Below, 8 bismuth-doped crystals that contain phosphorus are listed together with their distance to the site's neighbours and gap between filled and empty levels. All values were obtained from calculations with PBEsol in VASP.

```
crystal     crystal structure                      defect  mean distance to neighbours (Å)  gap between filled and empty levels (eV)
As3P                     R-3m  Bi-doped, cell of 32 atoms                            2.753                                     0.000
Li5TiP3                  C2/c  Bi-doped, cell of 36 atoms                            2.682                                     0.000
ZnSnP2                  I-42d  Bi-doped, cell of 32 atoms                            2.682                                     0.000
CdSnP2                  I-42d  Bi-doped, cell of 32 atoms                            2.680                                     0.000
Al2AsP                    R3m  Bi-doped, cell of 52 atoms                            2.638                                     1.095
Ga4As3P                   R3m  Bi-doped, cell of 32 atoms                            2.609                                     0.215
RbSn2P3O12                R-3  Bi-doped, cell of 36 atoms                            2.240                                     0.247
K2BaMgP2O8              P-3m1  Bi-doped, cell of 42 atoms                            1.975                                     2.010
```

In most cases, the distance to the site's neighbours is smaller where the gap between filled and empty levels is larger. The tendency is not followed by Bi-doped Al2AsP and Bi-doped Ga4As3P. Although the gap between filled and empty levels of Bi-doped Al2AsP is larger (1.095 eV against 0.215 eV), its distance to the site's neighbours is larger than that of Bi-doped Ga4As3P (2.638 Å against 2.609 Å).